Below are 8 crystals of space group Pmm2. The mean nearest-neighbour distance, density of states near the Fermi level and density in the table come from r2SCAN calculations run in VASP 6.6.1.

| crystal | mean nearest-neighbour distance (Å) | DOS within 0.2 eV of the Fermi level (states/eV per atom) | density (g/cm³) |
|---|---|---|---|
| Ti2Nb3Mo3 | 2.7312 | 1.2 | 8.3 |
| ZrTi2NbSi4 | 2.6155 | 0.5 | 5.1 |
| TiAlCoCu | 2.4063 | 0.7 | 6.3 |
| TaNb3As2N2 | 2.3993 | 0.1 | 9.3 |
| WMoSiN | 2.2682 | 0.4 | 10.4 |
| TaNb3C2N2 | 2.2403 | 0.5 | 9.5 |
| HfTa2NbC4 | 2.2369 | 0.3 | 12.3 |
| Si3Ge3SnC | 2.2179 | 0.1 | 4.6 |

Of all entries, HfTa2NbC4 has the highest density (12.3 g/cm³), while the density of Si3Ge3SnC is lowest (4.6 g/cm³). Sorting by mean nearest-neighbour distance does not put the density in any recognizable order.

HfTa2NbC4 and Si3Ge3SnC have nearly the same mean nearest-neighbour distance (2.2369 Å and 2.2179 Å), but clearly different densities: 12.3 g/cm³ and 4.6 g/cm³. Of these crystals, 3 contain tantalum. Their mean density is 10.4 g/cm³, while the others have a mean of 6.9 g/cm³.